This section records the longitudinal speed of sound, elastic constant C44 and electron mean free path at 300 K calculated for 8 crystals of space group P-3m1. All values came from PBEsol calculations carried out in the unnamed code.

```
crystal,longitudinal speed of sound (km/s),C44 (GPa),electron mean free path at 300 K (nm)
CuAuSn2,3.65,43.39,13.5
Al3Ni2Rh,6.15,45.97,12.0
Hf2TaC2N,6.35,227.99,7.3
CuIr,4.96,74.11,7.0
HfTi2CN2,7.80,205.20,6.1
TaMo3N4,7.91,239.96,5.8
Ti2VC3,10.31,222.19,5.2
Ta2NbC3,7.19,269.32,4.5
```

The elastic constant C44 and the electron mean free path at 300 K generally moved in opposite directions: a higher elastic constant C44 mostly went with a shorter electron mean free path at 300 K. This tendency did not hold for Hf2TaC2N and HfTi2CN2. Although Hf2TaC2N had the higher elastic constant C44 (227.99 GPa against 205.20 GPa), its electron mean free path at 300 K of 7.3 nm was longer than the 6.1 nm of HfTi2CN2. The longest electron mean free path at 300 K in the table was that of CuAuSn2 (13.5 nm), and the shortest was that of Ta2NbC3 (4.5 nm). Averaged over the 4 crystals that contain carbon, the electron mean free path at 300 K was 5.8 nm, and over the remaining ones 9.6 nm.